# Exercise: mean nearest-neighbour distance and band gap across crystals that contain strontium

Consider 13 crystals that contain strontium. For each of them, mean nearest-neighbour distance and band gap were calculated with vdW-DF-C09, using SIESTA 5.4.2, and the results are collected in the table.

| crystal | structure | mean nearest-neighbour distance (Å) | band gap (eV) |
|---|---|---|---|
| SrTe | rock salt | 3.30 | 1.90 |
| Sr4Cl7F | P-43m | 2.91 | 5.01 |
| SrHfPt2 | Amm2 | 2.78 | 0.00 |
| Sr2ClF3 | Pn-3m | 2.67 | 5.86 |
| Sr2MgWS6 | I4/m | 2.51 | 0.00 |
| SrF2 | fluorite | 2.51 | 6.83 |
| Sr2IrS2O2 | Imm2 | 2.28 | 0.00 |
| SrZrO3 | cubic perovskite | 2.24 | 3.23 |
| SrSnO3 | cubic perovskite | 2.22 | 0.76 |
| SrReO3 | P6_3mc | 2.12 | 0.00 |
| Sr2ZrTiO6 | Pmm2 | 2.09 | 2.42 |
| Sr2TiSnO6 | I4/m | 2.09 | 2.88 |
| Sr2MgWO6 | I4/m | 2.07 | 2.95 |

At the top of the range stands SrTe, with a mean nearest-neighbour distance of 3.30 Å. At the bottom stands Sr2MgWO6, with 2.07 Å. Within this table, mean nearest-neighbour distance and band gap show no clear relation. Both SrReO3 and Sr2TiSnO6 have close values of mean nearest-neighbour distance (2.12 Å and 2.09 Å), yet SrReO3 has a band gap of 0.00 eV and Sr2TiSnO6 one of 2.88 eV.